The table lists the band gap, ionisation energy and electron affinity of 9 films that contain phosphorus. All values were calculated with PBEsol in VASP.

```
crystal           crystal structure                    film  band gap (eV)  ionisation energy (eV)  electron affinity (eV)
Zn2PI(11-20)                    R3m                   4.0 Å           2.61                    5.89                    3.28
Si4PN3O2(110)                     –   9 Å, P at the surface           1.91                    5.82                    3.91
CdSnP2(11-20)                  P3m1                   4.2 Å           1.53                    5.57                    4.04
ZnP2(001)                         –  14 Å, P at the surface           1.46                    5.06                    3.61
Sr2PH(11-20)                   P3m1                   8.8 Å           1.34                    3.29                    1.95
Al3AsP2(100)                      –  8 Å, As at the surface           1.22                    5.66                    4.44
In4CdP4Se(11-20)                R3m                   8.4 Å           1.21                    5.30                    4.09
Ga3AsP2(010)                   Imm2                  17.5 Å           0.79                    5.09                    4.30
Al5Sb2P3(100)                 I-4m2                   8.1 Å           0.55                    4.92                    4.37
```

On the whole, the electron affinity is smaller in crystals whose band gap is larger. The trend is not without exceptions. Against this tendency, the electron affinity of Si4PN3O2(110) (3.91 eV) is larger than that of Sr2PH(11-20) (1.95 eV), although Si4PN3O2(110) has a larger band gap (1.91 eV against 1.34 eV).